### Calculation of maximum atomic spin moment and maximum gap near the Fermi level for point defects in crystals that contain germanium

This table contains 11 point defects in crystals that contain germanium. Their maximum atomic spin moment and maximum gap near the Fermi level were computed in CP2K with LDA. All calculations were performed on structures previously relaxed with PBEsol.

| crystal | crystal structure | defect | max. spin moment of an atom (μB) | max. gap near the Fermi level (eV) |
|---|---|---|---|---|
| GeC3O8 | C2 | Ga-doped, cell of 24 atoms | 0.172 | 4.183 |
| Si3Ge3N8 | Cc | C-doped, cell of 28 atoms | 0.763 | 2.494 |
| Si3GeO8 | C2/m | 12.5% N | 0.863 | 2.305 |
| Si2GeN4 | P2_1/m | O-doped, cell of 28 atoms | 0.633 | 1.939 |
| MgGeN2 | R-3m | C-doped, cell of 28 atoms | 0.414 | 1.649 |
| SiGeO4 | Pmn2_1 | 6.25% N | 0.862 | 1.623 |
| TiGeO3 | – | Sb-doped, sheet, cell of 30 atoms | 0.149 | 1.583 |
| GeC | P3m1 | Ge vacancy (site 4 of 5), cell of 29 atoms | 0.673 | 1.281 |
| Zr3GeO8 | I-42m | V-doped, cell of 24 atoms | 1.150 | 1.146 |
| Ge2SiN4 | Pm | N vacancy (site 2 of 8), cell of 41 atoms | 0.488 | 0.961 |
| Ge3N4 | I-43d | N interstitial, cell of 29 atoms | 0.452 | 0.455 |

In this set, the maximum gap near the Fermi level and the maximum atomic spin moment appear to be unrelated. Although C-doped MgGeN2 and SiGeO4 with 6.25% N have almost equal maximum gaps near the Fermi level (1.649 eV and 1.623 eV), their maximum atomic spin moments are clearly different, at 0.414 μB and 0.862 μB. The smallest maximum gap near the Fermi level was calculated for the N interstitial in Ge3N4 and the largest for Ga-doped GeC3O8, with values of 0.455 eV and 4.183 eV respectively.